## Worked example: distance to the site's neighbours and density of states near the Fermi level of iron-doped crystals that contain silicon

Here we look at 11 iron-doped crystals that contain silicon. Their distance to the site's neighbours and density of states near the Fermi level, given in the table, come from calculations with PBE carried out in the unnamed plane-wave code.

```
crystal,crystal structure,defect,mean distance to neighbours (Å),DOS within 0.4 eV of the Fermi level (states/eV per atom)
TiCoNiSi6,P3m1,"Fe-doped, cell of 36 atoms",2.303,0.323
CoNi3Si8,Cmmm,"Fe-doped, cell of 24 atoms",2.306,0.219
Co3NiSi8,I4/mmm,"Fe-doped, cell of 48 atoms",2.315,0.326
CoPtSi4,R-3m,"Fe-doped, cell of 24 atoms",2.329,0.262
Co4RuSi10,Immm,"Fe-doped, cell of 30 atoms",2.345,0.426
Pd4Pt2Si2Ge,Amm2,"Fe-doped, cell of 36 atoms",2.417,0.290
NiSi,Pnma,"Fe-doped, cell of 32 atoms",2.477,0.303
CoPtSi2,Pmc2_1,"Fe-doped, cell of 32 atoms",2.525,0.290
Ni5Pt3Si8,Pm,"Fe-doped, cell of 32 atoms",2.536,0.294
NiPdPt2Si4,Pm,"Fe-doped, cell of 32 atoms",2.576,0.285
Co3RuSi3Ge,R3,"Fe-doped, cell of 32 atoms",2.580,0.539
```

Of all the crystals in the table, Fe-doped Co3RuSi3Ge has the largest distance to the site's neighbours, 2.580 Å, and Fe-doped TiCoNiSi6 the smallest, 2.303 Å. In this set of crystals, knowing the distance to the site's neighbours tells us little about the density of states near the Fermi level.